# Table of electron affinity, ionisation energy and band gap for films with (11-20) faces

The following table contains calculated electron affinity, ionisation energy and band gap for 10 films with (11-20) faces. The calculations were done with PBE0@PBE in GPAW 26.7.0. Prior to these calculations, the crystal structures were relaxed with PBEsol.

\begin{tabular}{lrrrrr}
\hline
crystal & crystal structure & film & electron affinity (eV) & ionisation energy (eV) & band gap (eV) \\
\hline
LiAgCl2(11-20) & R-3m & 7.4 Å & 2.5 & 7.4 & 4.9 \\
LiAlO2(11-20) & R-3m & 7.0 Å & 1.7 & 7.3 & 5.7 \\
LiGaS2(11-20) & – & 8 Å, S at the surface & 3.2 & 7.2 & 4.0 \\
MgZnSeS(11-20) & P3m1 & 6.0 Å & 2.7 & 7.2 & 4.5 \\
GaN(11-20) & wurtzite & 14.3 Å & 3.3 & 7.1 & 3.8 \\
Zn3SeS2(11-20) & P3m1 & 7.7 Å & 2.9 & 7.1 & 4.1 \\
MgZnSe2(11-20) & P3m1 & 6.1 Å & 2.8 & 7.0 & 4.2 \\
Zn2SeS(11-20) & R3m & 5.8 Å & 3.1 & 6.9 & 3.9 \\
MgGeSe3(11-20) & R3c & 6.6 Å & 4.0 & 6.9 & 2.9 \\
In2AsP(11-20) & R3m & 8.5 Å & 3.4 & 5.7 & 2.3 \\
\hline
\end{tabular}

As a rule, though with some exceptions, I find a larger band gap for crystals whose ionisation energy is higher. The tendency does not hold for LiGaS2(11-20) and MgZnSe2(11-20). The ionisation energy of LiGaS2(11-20) is higher (7.2 eV, against 7.0 eV for MgZnSe2(11-20)). Its band gap is smaller (4.0 eV, against 4.2 eV). Averaged over the 3 crystals that contain lithium, the ionisation energy is 7.3 eV. For the remaining crystals, the mean is 6.8 eV. Of the crystals in the table, LiAgCl2(11-20) has the highest ionisation energy (7.4 eV) and In2AsP(11-20) the lowest (5.7 eV).